For 14 point defects in crystals that contain hafnium we calculated the density of states near the Fermi level and defect formation energy with PBEsol, using VASP 6.6.1. The results are collected in the table below.

```
crystal	crystal structure	defect	DOS within 0.4 eV of the Fermi level (states/eV per atom)	defect formation energy (eV)
Zr2Hf3N5	Immm	Hf vacancy (site 1 of 2), cell of 29 atoms	0.264	2.881
ZrHf3C2N2	Pm	N vacancy (next to 5 Hf and 1 Zr), cell of 31 atoms	0.235	3.507
ZrHf	WC type	Hf-on-Zr antisite, cell of 36 atoms	0.978	0.003
Hf2Ta3C5	R-3m	Ta-on-Hf antisite, cell of 30 atoms	0.270	0.901
Hf2Au	I4/mmm	H interstitial, −0.75% biaxial strain in the (001) plane, cell of 28 atoms	0.511	-0.537
Zr2Hf2C3N	R-3m	N interstitial, cell of 33 atoms	0.167	2.305
HfTaNbC3	Imm2	C vacancy (site 3 of 3), cell of 29 atoms	0.285	0.662
HfTi2CN2	P3m1	Hf vacancy, cell of 23 atoms	0.263	5.493
HfPtSi2	Pmn2_1	Pt-on-Si antisite (next to 4 Hf, 3 Pt and 3 Si), cell of 32 atoms	0.364	-0.944
Zr2HfCN2	P-3m1	C vacancy, cell of 23 atoms	0.287	1.654
Y3Hf3CoHg2	Amm2	Y-on-Hf antisite (next to 2 Co), cell of 27 atoms	1.127	0.011
Hf3Al4C6	R-3m	Hf vacancy (site 2 of 2), cell of 51 atoms	0.256	9.909
HfNbCN	R3m	C-on-N antisite, cell of 28 atoms	0.303	1.556
Hf3InN4	Pm-3m	Hf-on-In antisite, cell of 32 atoms	0.284	-4.898
```

Broadly speaking, the defect formation energy and the density of states near the Fermi level move in opposite directions: where the former is higher, the latter is usually lower. The comparison of the Y-on-Hf antisite in Y3Hf3CoHg2 with the Hf-on-In antisite in Hf3InN4 runs counter to this trend. Although the Y-on-Hf antisite in Y3Hf3CoHg2 has the higher defect formation energy of the two (0.011 eV against -4.898 eV), its density of states near the Fermi level is higher (1.127 states/eV per atom against 0.284 states/eV per atom). At 1.127 states/eV per atom, the density of states near the Fermi level of the Y-on-Hf antisite in Y3Hf3CoHg2 is the highest in the set. The lowest value, 0.167 states/eV per atom, belongs to the N interstitial in Zr2Hf2C3N. Averaged over the 8 crystals that contain carbon, the density of states near the Fermi level is 0.258 states/eV per atom. For the other crystals the mean is 0.588 states/eV per atom.

Only neutral defects are considered, and atoms are taken from or returned to the pure elements.